All values of volume per atom and density of states near the Fermi level in the table refer to 14 crystals that contain platinum and were computed with VASP 6.6.1 at the r2SCAN level.

```
crystal         structure  volume per atom (Å³)  DOS within 0.2 eV of the Fermi level (states/eV per atom)
PdPtGe2            Pmc2_1                 16.31                                                      0.250
Co2NiPtB4              Pm                  8.51                                                      0.482
NiPd3Pt2Si3            Pm                 13.79                                                      0.206
PtMo                 Pmma                 15.17                                                      0.663
Fe2PtSn             F-43m                 15.03                                                      0.403
AlPt2              I4/mmm                 14.61                                                      0.353
PtWMo2             P4/mmm                 15.44                                                      0.749
MnPtSn       half-Heusler                 19.95                                                      0.550
TaAl2Pt            I4/mmm                 15.61                                                      0.531
NiPtRu2Si4             Pm                 13.51                                                      0.170
PtMo3               Pm-3n                 15.53                                                      1.027
Co6NiPt              Pmm2                 11.40                                                      0.797
Pt2Si        antifluorite                 15.44                                                      0.562
PtGe                P-3m1                 20.24                                                      0.363
```

The density of states near the Fermi level ranges from 0.170 states/eV per atom for NiPtRu2Si4 to 1.027 states/eV per atom for PtMo3. In this set of crystals, knowing the volume per atom gives little indication of the density of states near the Fermi level.